Volumes per atom of crystals that contain lead

This page collects calculated volumes per atom for 12 crystals that contain lead. The calculations were carried out in GPAW at the r2SCAN level. No calculation is needed for the mean atomic mass, which is given by the formula.

| crystal | structure | mean atomic mass (u) | volume per atom (Å³) |
|---|---|---|---|
| ZrTaPb2O6 | P4/mmm | 78.26 | 13.844 |
| ZnPbS2 | P4/mmm | 84.17 | 21.775 |
| HgPbTe2 | P3m1 | 165.75 | 41.097 |
| Pb2SeS | P3m1 | 131.36 | 29.108 |
| SrPbO3 | I4/mcm | 68.56 | 14.735 |
| CdPb3 | Cu3Au type | 183.50 | 29.056 |
| In2Pb | antifluorite | 145.61 | 32.418 |
| Cs2SnPbBr6 | P4/mmm | 107.12 | 40.758 |
| Si7Pb | I-42m | 50.47 | 22.090 |
| TiNiGePb | Pmn2_1 | 96.60 | 18.333 |
| WPbO4 | I4_1/a | 75.84 | 15.002 |
| PbTe | zinc blende | 167.40 | 48.072 |

In general, the mean atomic mass is higher where the volume per atom is larger. An exception is found for Cs2SnPbBr6 and CdPb3: the volume per atom of Cs2SnPbBr6 is larger (40.758 Å³ against 29.056 Å³), yet its mean atomic mass is lower (107.12 u against 183.50 u). Another exception is given by Si7Pb and ZrTaPb2O6. The larger volume per atom is found for Si7Pb (22.090 Å³ against 13.844 Å³), but its mean atomic mass of 50.47 u is lower than the 78.26 u of ZrTaPb2O6.